This table collects calculated values of elastic constant C12 and transverse speed of sound for 10 crystals of two elements. The calculations used r2SCAN as implemented in VASP. The mean atomic mass in the table comes from the chemical formula, not from the calculations.

```json
[
  {"crystal": "HgSe", "structure": "wurtzite", "mean atomic mass (u)": 140, "C12 (GPa)": 44.23, "transverse speed of sound (km/s)": 1.3},
  {"crystal": "SnSb", "structure": "rock salt", "mean atomic mass (u)": 120, "C12 (GPa)": 21.82, "transverse speed of sound (km/s)": 2.1},
  {"crystal": "SiTe2", "structure": "I-42d", "mean atomic mass (u)": 94, "C12 (GPa)": -0.81, "transverse speed of sound (km/s)": 1.6},
  {"crystal": "FePd3", "structure": "Cu3Au type", "mean atomic mass (u)": 94, "C12 (GPa)": 157.39, "transverse speed of sound (km/s)": 2.6},
  {"crystal": "AlPd3", "structure": "Cu3Au type", "mean atomic mass (u)": 87, "C12 (GPa)": 165.00, "transverse speed of sound (km/s)": 2.4},
  {"crystal": "InP", "structure": "rock salt", "mean atomic mass (u)": 73, "C12 (GPa)": 47.89, "transverse speed of sound (km/s)": 2.7},
  {"crystal": "ScNi", "structure": "CsCl type", "mean atomic mass (u)": 52, "C12 (GPa)": 85.87, "transverse speed of sound (km/s)": 3.0},
  {"crystal": "Al2Ru", "structure": "antifluorite", "mean atomic mass (u)": 52, "C12 (GPa)": 106.56, "transverse speed of sound (km/s)": 2.9},
  {"crystal": "SiGe", "structure": "I-4m2", "mean atomic mass (u)": 50, "C12 (GPa)": 25.85, "transverse speed of sound (km/s)": 4.0},
  {"crystal": "SiC", "structure": "rock salt", "mean atomic mass (u)": 20, "C12 (GPa)": 177.50, "transverse speed of sound (km/s)": 7.8}
]
```

Of all crystals in the table, SiC has the highest transverse speed of sound, at 7.8 km/s. The lowest transverse speed of sound belongs to HgSe, at 1.3 km/s. The transverse speed of sound mostly falls as the mean atomic mass rises.

One exception is SnSb. Its mean atomic mass of 120 u exceeds the 94 u of SiTe2, but its transverse speed of sound (2.1 km/s) is higher than that of SiTe2 (1.6 km/s). A mean transverse speed of sound of 4.5 km/s holds for the 3 crystals that contain silicon. The rest have a mean of 2.4 km/s.